## Formation energy, effective electron mass, minimum direct gap and volume per atom in crystals that contain iodine from calculations

I calculated the formation energy, effective electron mass, minimum direct gap and volume per atom of 6 crystals that contain iodine with PBE+D3. The program used was GPAW. The results are collected in the table.

```
crystal,structure,formation energy (eV/atom),electron mass (mₑ),minimum direct gap (eV),volume per atom (Å³)
CsSrI3,cubic perovskite,-1.964,0.34,3.947,51.7
CsBaI3,cubic perovskite,-1.948,0.38,3.741,59.1
Na3I2Cl,P-3m1,-1.659,0.33,3.435,29.3
CdHgI4,P-4m2,-0.693,0.25,1.562,41.5
MgZnPI,P3m1,-0.508,0.19,0.823,28.0
MgZnAsI,P3m1,-0.466,0.16,0.428,29.6
```

Among these crystals, the volume per atom is largest for CsBaI3, with 59.1 Å³. It is smallest for MgZnPI, with 28.0 Å³. When the effective electron mass is larger, the volume per atom is usually larger too. The trend does not hold for Na3I2Cl and CdHgI4. Na3I2Cl has an effective electron mass of 0.33 mₑ, while CdHgI4 has 0.25 mₑ. However, Na3I2Cl has a volume per atom of 29.3 Å³, which is smaller than the 41.5 Å³ of CdHgI4.